### Crystals that contain zinc: formation energy and volume per atom

This table gives calculated formation energy and volume per atom of 19 crystals that contain zinc. The calculations were done with PBE in SIESTA.

\begin{tabular}{lrrr}
\hline
crystal & structure & formation energy (eV/atom) & volume per atom (Å³) \\
\hline
Zn4SiSnO8 & P2/m & -1.7640 & 10.6 \\
Mg2Zn5CdO8 & R3m & -1.7064 & 12.9 \\
ZnSnO3 & R3c & -1.5010 & 11.9 \\
Zn2SnO3 & P3m1 & -1.3298 & 14.4 \\
Zn2GePbO6 & R3 & -1.2524 & 11.6 \\
ZnCoO2 & Cm & -1.0499 & 12.1 \\
ZnCuPb2O4 & P4/mmm & -0.8708 & 16.5 \\
Zn2InPO2 & I4/mmm & -0.7642 & 15.5 \\
ZnIn2Se4 & spinel & -0.5659 & 26.4 \\
Zn2TeS & P3m1 & -0.5597 & 24.5 \\
Zn2PBr & R-3m & -0.4165 & 19.3 \\
SrZn2Ga2 & Imm2 & -0.3505 & 21.0 \\
Ti2Zn5Rh & I4/mmm & -0.3429 & 14.6 \\
ZnHg4Te3S2 & R3m & -0.2732 & 31.5 \\
Li2ZnGe & Cmcm & -0.2728 & 16.6 \\
Zn4Ni3Ag & Cmmm & -0.1853 & 13.1 \\
La6ZnAlC2 & P4/mmm & -0.1328 & 28.4 \\
ZnIn2Ge & Cmcm & 0.1077 & 23.2 \\
ZnSb4 & P2\_1/c & 0.1094 & 30.8 \\
\hline
\end{tabular}

ZnHg4Te3S2 and Zn4SiSnO8 mark the two ends of the range in volume per atom, with 31.5 Å³ and 10.6 Å³. Volume per atom and formation energy mostly change together, with larger volumes per atom going along with higher formation energies.

Compare ZnIn2Se4 and Zn4Ni3Ag. With 26.4 Å³, the volume per atom of ZnIn2Se4 is larger than the 13.1 Å³ of Zn4Ni3Ag, yet its formation energy, -0.5659 eV/atom, is lower than -0.1853 eV/atom. Splitting the table by whether the crystals contain oxygen gives a mean volume per atom of 13.2 Å³ for those 8 and 22.7 Å³ for the others.